### Crystals of space group Cm compared by minimum direct gap and effective electron mass

We use SIESTA to calculate, with WC, the minimum direct gap and effective electron mass of 8 crystals of space group Cm. The table collects the results. The calculations start from crystal structures that PBEsol has already relaxed. The mean atomic mass does not come from the calculations. It follows from the formula.

| crystal | minimum direct gap (eV) | electron mass (mₑ) | mean atomic mass (u) |
|---|---|---|---|
| Sc2SiGeO7 | 4.6 | 2.250 | 27.51 |
| Y2SiGeO7 | 4.5 | 0.473 | 35.50 |
| Al2SiGeO7 | 3.5 | 0.438 | 24.24 |
| Al3InO6 | 3.3 | 0.340 | 29.18 |
| Ga2SiGeO7 | 3.0 | 0.314 | 32.01 |
| LaAs3O8 | 2.4 | 1.346 | 40.97 |
| Mg4Pb4SeS7 | 1.7 | 0.625 | 76.84 |
| AlGaInN3 | 1.4 | 0.163 | 42.26 |

Crystals with a higher mean atomic mass mostly have a smaller minimum direct gap. Y2SiGeO7 and Al3InO6 break the tendency. The mean atomic mass is higher for Y2SiGeO7 (35.50 u, against 29.18 u), while the minimum direct gap is larger for Y2SiGeO7 (4.5 eV, against 3.3 eV).

Keep in mind that calculations like these do not reveal whether the crystals can all be made. Some of them exist only on paper.